Here you will find 11 crystals of three elements together with their transverse speed of sound, bulk modulus, shear modulus and mean nearest-neighbour distance. Every value comes from a SevenNet-l3i5 calculation run in SevenNet 0.13.0.

| crystal | transverse speed of sound (km/s) | bulk modulus (GPa) | shear modulus (GPa) | mean nearest-neighbour distance (Å) |
|---|---|---|---|---|
| V3Al3N8 (Pm) | 3.4 | 106 | 38.99 | 1.8224 |
| RuGe3O8 (Immm) | 4.3 | 212 | 111.09 | 1.9190 |
| MgSb2O6 (C2/m) | 2.8 | 95 | 40.37 | 1.9650 |
| ZrHfO4 (C2/m) | 2.6 | 179 | 41.91 | 2.0755 |
| Ni3IrSi4 (Pmc2_1) | 2.5 | 173 | 49.65 | 2.3198 |
| CdSiAs2 (I-42d) | 2.0 | 57 | 19.70 | 2.4655 |
| LiZnCu2 (P4/mmm) | 2.2 | 86 | 30.32 | 2.6161 |
| YInP2 (P4/mmm) | 2.4 | 79 | 28.85 | 2.7965 |
| CdSn4Se5 (I4/m) | 1.8 | 49 | 20.68 | 2.9154 |
| CaMgGe (half-Heusler) | 3.1 | 48 | 26.94 | 2.9442 |
| ThBiSe (P4/nmm) | 1.3 | 73 | 17.32 | 3.0390 |

On the whole, shear modulus and bulk modulus rise together here: a higher shear modulus usually comes with a higher bulk modulus. The trend does not hold for CaMgGe and ThBiSe. CaMgGe has a higher shear modulus than ThBiSe (26.94 GPa and 17.32 GPa). Its bulk modulus of 48 GPa is still lower than the 73 GPa of ThBiSe.